The table gives the formation energy, Fermi velocity and lattice parameter a calculated for 15 crystals with the rock-salt structure. The calculations were performed with Quantum ESPRESSO at the PBEsol level.

```
crystal  formation energy (eV/atom)  mean Fermi velocity (×10⁵ m/s)  a (Å)
VH                          -0.2571                            3.11  3.900
CoH                         -0.0669                            3.67  3.649
MoP                         -0.0622                            3.93  4.898
CoSi                         0.0624                            4.53  4.610
ZrGe                        -0.8127                            4.68  5.412
AlP                         -0.3676                            6.65  5.035
GeC                          1.1525                            6.93  4.341
BeTe                         0.0967                            6.95  5.304
AlAs                        -0.2316                            7.60  5.253
NiSi                        -0.0190                            8.11  4.684
YTe                         -1.3831                            8.35  6.075
CuSe                        -0.0841                            8.68  5.041
GaSb                         0.0242                           11.77  5.694
PbBi                         0.0954                           13.06  6.409
SnSb                        -0.0324                           13.62  6.085
```

The formation energy ranges from -1.3831 eV/atom for YTe to 1.1525 eV/atom for GeC. Within this set, the formation energy and the Fermi velocity appear to be unrelated. For BeTe and PbBi, the formation energy is practically identical, at 0.0967 eV/atom and 0.0954 eV/atom, whereas the Fermi velocity differs markedly, at 6.95 ×10⁵ m/s and 13.06 ×10⁵ m/s.